### Band gap, mean nearest-neighbour distance and density of crystals that contain bismuth

For 11 crystals that contain bismuth I calculated the band gap, mean nearest-neighbour distance and density with r2SCAN+D3(BJ), using the unnamed code. The results are in the table below. The mean atomic mass column comes from the chemical formula alone.

```
crystal             band gap (eV)  mean nearest-neighbour distance (Å)  density (g/cm³)  mean atomic mass (u)
Zn6Bi3BrCl2 (P31m)            0.0                               2.6379              5.6                 97.50
BaAgBi (P6_3/mmc)             0.0                               3.1331              7.7                151.39
MgBi2O6 (P4_2/mnm)            0.2                               2.0786              7.9                 59.81
BiSb3Te6 (Pm)                 0.4                               3.0130              6.7                133.99
BiSbTe3 (P2/m)                0.5                               3.0459              7.0                142.71
Bi2TeSe2 (R-3m)               1.0                               2.9411              7.6                140.70
NaBiS2 (I4_1/amd)             1.0                               2.8079              5.4                 74.02
Bi2Se3 (Pnma)                 1.3                               2.7755              7.7                130.97
BiTeBr (P6_3mc)               1.4                               3.0482              6.5                138.83
KTi2BiO6 (C2/m)               2.8                               1.9687              4.5                 43.98
Hg3BiSbS2Cl8 (Cm)             3.1                               2.5355              5.3                 85.35
```

Of all entries, BaAgBi has the largest mean nearest-neighbour distance, at 3.1331 Å, and KTi2BiO6 has the smallest, at 1.9687 Å. Sorting by mean atomic mass puts the crystals roughly, but not exactly, in order of rising mean nearest-neighbour distance. One case against the trend: for Zn6Bi3BrCl2 the mean atomic mass is 97.50 u and the mean nearest-neighbour distance is 2.6379 Å, for NaBiS2 the mean atomic mass is 74.02 u and the mean nearest-neighbour distance is 2.8079 Å. The higher mean atomic mass here comes with the smaller mean nearest-neighbour distance.